# Sheets that contain oxygen and their calculated mean nearest-neighbour distance, effective electron mass and electron affinity

Using VASP at the r2SCAN+D3(BJ) level, the mean nearest-neighbour distance, effective electron mass and electron affinity were computed for 6 sheets that contain oxygen, and the table below reports them.

| crystal | form | mean nearest-neighbour distance (Å) | electron mass (mₑ) | electron affinity (eV) |
|---|---|---|---|---|
| SbPO4 | single layer | 1.61 | 2.2 | 1.96 |
| Ge3Sb2O9 | 2 layers | 1.78 | 1.9 | 1.97 |
| PbO | 2 layers | 2.23 | 0.4 | 2.13 |
| BiClO | 2 layers | 2.56 | 0.3 | 4.64 |
| PtO2 | single layer | 2.03 | 1.4 | 5.30 |
| SnO2 | 2 layers | 2.09 | 0.3 | 5.64 |

Looking at the electron affinity column, SnO2 stands at the top with 5.64 eV, whereas SbPO4, at 1.96 eV, has the smallest electron affinity of the table. In general, a larger electron affinity goes along with a smaller effective electron mass in these crystals, with some exceptions. One exception is PtO2 compared with PbO. Although the electron affinity of PtO2 is larger, at 5.30 eV against 2.13 eV, its effective electron mass of 1.4 mₑ is larger than the 0.4 mₑ of PbO.